I ran PBE+D3(BJ) calculations in VASP 6.6.1 for 17 crystals that contain antimony, and the table gives the resulting volume per atom, density, minimum direct gap and formation energy.

```
crystal,volume per atom (Å³),density (g/cm³),minimum direct gap (eV),formation energy (eV/atom)
SiSb2O5 (Imm2),15.17,4.8,1.17,-1.37
AgSbBr2F2 (Pmn2_1),21.70,5.5,1.95,-1.30
YSbI6 (R3),40.94,4.9,2.60,-1.21
GaSbI3Cl3 (P3),32.99,4.3,1.81,-0.86
Sb2I3Cl3 (P31m),35.15,4.3,2.21,-0.79
CuSbCl4 (C2/m),24.74,3.7,0.62,-0.69
BiSbSe2Br2 (P2_1/m),28.75,6.2,1.43,-0.60
InSbS3 (R3m),22.86,4.8,0.83,-0.50
BiSbS3 (Pnma),23.86,5.9,1.14,-0.44
Bi5SbTe5Se4 (Cm),30.93,7.6,0.18,-0.27
Al2SbAs (R3m),25.89,4.0,0.48,-0.21
AlGaSbAs (R3m),25.74,4.7,0.40,-0.21
CuSbPCl (P3m1),20.41,5.1,0.81,-0.17
GeSbSe (Pnna),28.75,5.3,0.84,-0.09
AuSbP2Se6 (C2),24.75,5.7,0.93,-0.05
InSbPN (P3m1),22.54,5.2,0.31,0.32
TaSbC2 (R3m),18.12,7.5,1.47,0.61
```

In terms of volume per atom, YSbI6 was at the top with 40.94 Å³ and SiSb2O5 at the bottom with 15.17 Å³. Across these crystals, knowing the volume per atom told little about the formation energy.